**Screening of carbon-doped crystals by gap between filled and empty levels and substitution energy**

Here are 6 carbon-doped crystals with their gap between filled and empty levels and substitution energy. Every value was computed with rVV10, and the runs were done in the unnamed plane-wave code.

```
crystal  crystal structure                     defect  gap between filled and empty levels (eV)  substitution energy (eV)
TiPBr                 P3m1  C-doped, cell of 27 atoms                                     0.000                      2.28
AlB6N7                  R3  C-doped, cell of 56 atoms                                     1.092                      4.14
AgNO2                 Imm2  C-doped, cell of 32 atoms                                     0.048                     −1.31
SiS2             CdI2 type  C-doped, cell of 72 atoms                                     0.699                      4.11
GeSe                  Pnma  C-doped, cell of 32 atoms                                     0.641                      3.85
BN                   P-6m2  C-doped, cell of 48 atoms                                     0.498                      4.01
```

As a rule, though not without exceptions, a crystal with a larger gap between filled and empty levels in this table also has a higher substitution energy. Compare C-doped AgNO2 with C-doped TiPBr: the gap between filled and empty levels is larger for C-doped AgNO2 (0.048 eV against 0.000 eV), while the substitution energy is lower (−1.31 eV against 2.28 eV). C-doped AlB6N7 stands out with the highest substitution energy in the table (4.14 eV), and C-doped AgNO2 has the lowest substitution energy (−1.31 eV). Each defect is neutral, and any atom added or removed is exchanged with its pure element.